**Computed bulk moduli, crystals of two elements**

The bulk moduli shown here were calculated for 9 crystals of two elements with the unnamed code at the revPBE level. The mean atomic masses were not computed but derived from the formulas.

| crystal | bulk modulus (GPa) | mean atomic mass (u) |
|---|---|---|
| ZrB2 (AlB2 type) | 231 | 37.61 |
| NiAs (NiAs type) | 126 | 66.81 |
| Ga2O3 (corundum) | 188 | 37.49 |
| TiB2 (AlB2 type) | 242 | 23.16 |
| LaSe (rock salt) | 64 | 108.94 |
| VN (rock salt) | 301 | 32.47 |
| CoSb (NiAs type) | 126 | 90.35 |
| ZrSi2 (Cmcm) | 119 | 49.13 |
| PbF2 (fluorite) | 59 | 81.73 |

At 301 GPa, the bulk modulus of VN is the highest in the table. At 59 GPa, that of PbF2 is the lowest. In general, the mean atomic mass decreases as the bulk modulus increases, though not in every case. Compare CoSb and ZrSi2. With 126 GPa, the bulk modulus of CoSb is higher than the 119 GPa of ZrSi2, yet its mean atomic mass, 90.35 u, is higher than 49.13 u.